**Crystals that contain antimony: minimum direct gap and formation energy**

This table summarizes minimum direct gap and formation energy of 10 crystals that contain antimony, as computed at the PBE+D3(BJ) level with VASP.

```
crystal,structure,minimum direct gap (eV),formation energy (eV/atom)
InSbPN,P3m1,0.3,0.3222
Sb2Te2Se,R3m,0.2,-0.1638
Sb8Te6Se5S,P1,0.2,-0.1746
Bi3SbTe6,R3m,0.2,-0.2029
Bi2Sb2TeSe4S,Pm,0.4,-0.3165
Sb2AsI2Cl,Pmc2_1,0.6,-0.4099
ScSb3Te5Se,Pm,0.5,-0.4323
Sb2IBrO2,P4mm,1.6,-1.1260
Al2SbPO8,P222,2.9,-1.9365
TaSbF8,P2/m,2.6,-2.7021
```

With 0.3222 eV/atom, the formation energy of InSbPN is the highest in the set. At the other end, TaSbF8 has -2.7021 eV/atom. Where the formation energy is higher, the minimum direct gap is usually smaller.

Compared with Sb8Te6Se5S, InSbPN has a higher formation energy (0.3222 eV/atom versus -0.1746 eV/atom) and yet a larger minimum direct gap (0.3 eV versus 0.2 eV). Crystals that contain tellurium (5 in total) have a mean formation energy of -0.2580 eV/atom, against -1.1705 eV/atom for the others.